The volume per atom and density of crystals of space group P4/nmm

None of the numbers in this table were measured. They are the volume per atom and density of 7 crystals of space group P4/nmm, computed with LDA in VASP 6.6.1. Unlike the other columns, the mean atomic mass requires no calculation of the crystal. The formula alone fixes it.

| crystal | volume per atom (Å³) | density (g/cm³) | mean atomic mass (u) |
|---|---|---|---|
| ZrGeTe | 20.66 | 7.8 | 97 |
| CaHCl | 15.32 | 2.8 | 26 |
| ReSbN | 16.01 | 11.1 | 107 |
| CaHBr | 17.72 | 3.8 | 40 |
| CaHI | 21.68 | 4.3 | 56 |
| ScClO | 14.99 | 3.6 | 32 |
| Cu2As | 13.30 | 8.4 | 67 |

As a rule of thumb, the mean atomic mass follows the density here. A crystal whose density is higher mostly has a mean atomic mass that is higher. One exception is Cu2As. Its density of 8.4 g/cm³ is higher than the 7.8 g/cm³ of ZrGeTe, but its mean atomic mass, at 67 u, is lower than that of ZrGeTe, at 97 u. Why is ZrGeTe less dense than Cu2As despite its heavier atoms? The difference in volume per atom, 20.66 Å³ against 13.30 Å³, accounts for it fully. The highest density belongs to ReSbN (11.1 g/cm³), while CaHCl has the lowest (2.8 g/cm³). On average, the density is 3.6 g/cm³ for the 3 crystals that contain calcium and 7.7 g/cm³ for the remaining ones.